Maximum shift of a host atom, gap between filled and empty levels and outward shift of the neighbours of point defects in crystals that contain selenium

We report here the maximum shift of a host atom, gap between filled and empty levels and outward shift of the neighbours of 13 point defects in crystals that contain selenium, each calculated with PBEsol in GPAW.

```
crystal    crystal structure                                                    defect  max. shift of a host atom (Å)  gap between filled and empty levels (eV)  mean outward shift of neighbours (Å)
Ga4Se3S                    –  Se-on-Ga antisite (site 4 of 4), sheet, cell of 32 atoms                          0.440                                      0.24                                  0.21
Al2CdSe4              spinel                       Cd-on-Se antisite, cell of 28 atoms                          0.232                                      0.00                                  0.15
Sn3Se4S2                   –  Sn-on-Se antisite (site 2 of 2), sheet, cell of 27 atoms                          0.725                                      0.42                                  0.12
WSe2                       –                 Se-on-W antisite, sheet, cell of 36 atoms                          0.197                                      0.27                                  0.11
Mg4TeSeS2               Cmmm                               S vacancy, cell of 31 atoms                          0.152                                      0.03                                  0.08
GeSnSeS                  R3m                        Sn-on-S antisite, cell of 28 atoms                          0.130                                      0.00                                  0.06
TiSeS                      –                 S-on-Se antisite, sheet, cell of 36 atoms                          0.029                                      0.00                                 -0.03
SeS                       C2          S-on-Se antisite (site 1 of 2), cell of 24 atoms                          0.075                                      0.90                                 -0.06
Bi4Te5Se                   –         Te vacancy (site 2 of 3), sheet, cell of 19 atoms                          0.155                                      0.46                                 -0.08
Ge4TeSe3                 R3m                              Te vacancy, cell of 31 atoms                          0.465                                      0.14                                 -0.18
Zn2HgSeS2               P3m1      Se vacancy (next to 1 Hg and 3 Zn), cell of 35 atoms                          1.500                                      0.05                                 -0.23
BaGa4Se7                  Pc                Ga vacancy (site 1 of 4), cell of 23 atoms                          0.927                                      0.00                                 -0.37
GaSe                       –         Ga vacancy (site 1 of 3), sheet, cell of 35 atoms                          0.738                                      0.00                                 -0.44
```

The gap between filled and empty levels and the outward shift of the neighbours do not appear to be related in any systematic way here.